Lattice parameter a and minimum direct gap of crystals with the cubic perovskite structure, calculated

The table gives lattice parameter a and minimum direct gap of 14 crystals with the cubic perovskite structure. These are calculated values, obtained with SCAN in VASP.

| crystal | a (Å) | minimum direct gap (eV) |
|---|---|---|
| SrTiO3 | 3.9071 | 2.604 |
| HfPbO3 | 4.1047 | 2.804 |
| BaTiO3 | 4.0045 | 2.236 |
| CsPbF3 | 4.7883 | 2.995 |
| CaSnO3 | 4.0127 | 3.594 |
| CsCaCl3 | 5.3853 | 6.395 |
| KMgH3 | 3.9748 | 5.286 |
| SrZrO3 | 4.1444 | 4.203 |
| CsCaF3 | 4.5021 | 8.004 |
| TiGeO3 | 3.8552 | 2.429 |
| CsPbI3 | 6.3262 | 1.550 |
| RbPbBr3 | 5.8930 | 1.886 |
| CsGeCl3 | 5.2525 | 0.957 |
| KMgCl3 | 4.9393 | 5.810 |

No clear link between the lattice parameter a and the minimum direct gap appears in these results. With 4.0045 Å and 3.9748 Å, BaTiO3 and KMgH3 match in lattice parameter a. In minimum direct gap they differ, at 2.236 eV and 5.286 eV.